**Crystals of space group P-31c: volume per atom and lattice parameter c**

VASP 6.6.1 was used with PBE to calculate volume per atom and lattice parameter c. The calculations cover 18 crystals of space group P-31c. The table below gives the results.

```
crystal	volume per atom (Å³)	c (Å)
LiMgAlF6	10.2	8.85
CaLiAlF6	12.1	9.76
CaLiGaF6	12.7	9.89
Cu5HgSbO6	12.8	11.42
SrLiAlF6	13.2	10.36
CaLiInF6	13.9	10.00
CrNiP8	14.1	8.62
FeWP8	14.5	8.76
NiWP8	14.8	8.78
Ag5HgSbO6	15.1	12.47
BaLiGaF6	15.3	11.18
Au5HgSbO6	15.3	12.38
K2TaNbO6	15.8	12.18
MnCoAs6P2	16.6	9.04
CrNiAs6P2	16.8	9.08
FeMoAs8	18.1	9.46
CoWAs8	18.2	9.47
CrNiAs8	18.3	9.44
```

Of all crystals in the table, CrNiAs8 has the largest volume per atom, with 18.3 Å³. LiMgAlF6 has the smallest, with 10.2 Å³. The lattice parameter c does not follow the volume per atom in any clear way here. Volumes from PBE are usually slightly larger than measured. As a result, the densities are slightly too low.